# Computed work function, surface energy and density of states near the Fermi level for a set of films with (110) faces that contain platinum

Using VASP 6.6.1 at the PBE level, the work function, surface energy and density of states near the Fermi level were computed for 8 films with (110) faces that contain platinum, and the table below reports them.

| crystal | crystal structure | film | work function (eV) | surface energy (J/m²) | DOS within 0.2 eV of the Fermi level (states/eV per atom) |
|---|---|---|---|---|---|
| NiPtSiGe(110) | P4mm | 4.8 Å | 4.749 | 0.7 | 0.277 |
| Al5NiPt2Ru2(110) | P4mm | 6.5 Å | 4.713 | 1.5 | 0.494 |
| Al2Pt(110) | antifluorite | 12.6 Å | 4.489 | 1.3 | 0.427 |
| AlPt(110) | P4/mmm | 6.8 Å | 4.698 | 0.9 | 0.419 |
| FeNiPtMo(110) | P4mm | 7.6 Å | 4.664 | 2.3 | 0.932 |
| PtRhPb4(110) | Cmme | 7.6 Å | 3.919 | 0.6 | 0.751 |
| PdPt(110) | I4_1/amd | 7.0 Å | 4.891 | 1.7 | 2.030 |
| Fe3Co2Pt(110) | P4/mmm | 7.8 Å | 4.826 | 2.2 | 0.888 |

In general, a higher surface energy goes along with a higher density of states near the Fermi level in these crystals, with some exceptions. The tendency does not hold for Al2Pt(110) and PtRhPb4(110). Here the crystal with the higher surface energy is Al2Pt(110) (1.3 J/m² against 0.6 J/m²), but the density of states near the Fermi level of Al2Pt(110) (0.427 states/eV per atom) is lower than that of PtRhPb4(110) (0.751 states/eV per atom). Of the crystals in the table, FeNiPtMo(110) has the highest surface energy, at 2.3 J/m², and PtRhPb4(110) the lowest surface energy, at 0.6 J/m².